Ionisation energy and mean nearest-neighbour distance across single layers

Using SIESTA 5.4.2 with PW91, the ionisation energy and mean nearest-neighbour distance were calculated for 7 single layers, and the results are collected below.

```
crystal    ionisation energy (eV)  mean nearest-neighbour distance (Å)
CaO                         3.455                                2.351
PtO2                        7.218                                2.054
YI3                         6.394                                3.037
BiSbTeSe2                   5.778                                2.951
AlF3                       10.770                                1.854
Bi2Te3                      5.437                                3.139
Al2Cl5F                     7.564                                2.181
```

As a rule, though not without exception, the crystals with a higher ionisation energy show a smaller mean nearest-neighbour distance. The tendency does not hold for YI3 and CaO. Although YI3 has a higher ionisation energy (6.394 eV, against 3.455 eV for CaO), its mean nearest-neighbour distance of 3.037 Å is larger than the 2.351 Å of CaO. The largest mean nearest-neighbour distance in the table belongs to Bi2Te3 (3.139 Å). The smallest belongs to AlF3 (1.854 Å).